# Results for crystals of space group P3m1: minimum optical phonon frequency and lattice parameter a

The table lists the minimum optical phonon frequency and lattice parameter a of 8 crystals of space group P3m1, calculated with PBEsol+D3(BJ) in SIESTA.

| crystal | min. optical phonon at Γ (cm⁻¹) | a (Å) |
|---|---|---|
| GaInP2 | 57.38 | 3.976 |
| GaInAs2 | 41.03 | 4.128 |
| Zn2HgTe2Se | 24.50 | 4.266 |
| Al2GaSb2As | 40.75 | 4.217 |
| BaAlSiH | 158.11 | 4.279 |
| GaInSb2 | 28.13 | 4.424 |
| CdHgSeS | 19.50 | 4.212 |
| ZnCdAsI | 37.06 | 4.177 |

When the crystals are ordered by minimum optical phonon frequency, the values of the lattice parameter a show no clear trend. A steady rise of the lattice parameter a is found along the series GaInP2 3.976 Å, GaInAs2 4.128 Å, GaInSb2 4.424 Å, in which a single element is replaced by the next one down its group.